Here we have 7 crystals that contain silicon, and the table gives their density, formation energy and volume per atom as we calculate them with LDA in VASP 6.6.1. We work out the mean atomic mass from the formula, so it isn't a result of the calculations.

```
crystal	structure	density (g/cm³)	mean atomic mass (u)	formation energy (eV/atom)	volume per atom (Å³)
Li2Si2O5	Ccc2	2.517	16.67	-2.962	11.000
SiS2	P4_2/nmc	2.578	30.74	-0.698	19.795
NbV8MoSi6	I-42m	6.090	47.81	-0.551	13.036
SiSn3S8	R-3m	4.172	53.39	-0.542	21.252
Ni4SiGe3	P2_1/m	7.992	60.09	-0.443	12.486
TaW3Si5	Cm	11.378	96.99	-0.320	14.155
Pt2SiGe	P4/mmm	13.575	122.72	-0.265	15.012
```

The formation energy runs from −2.962 eV/atom for Li2Si2O5 up to −0.265 eV/atom for Pt2SiGe. Every crystal holds the same rank in mean atomic mass as in formation energy. Compared with measurement, LDA usually gives slightly smaller volumes and therefore slightly higher densities.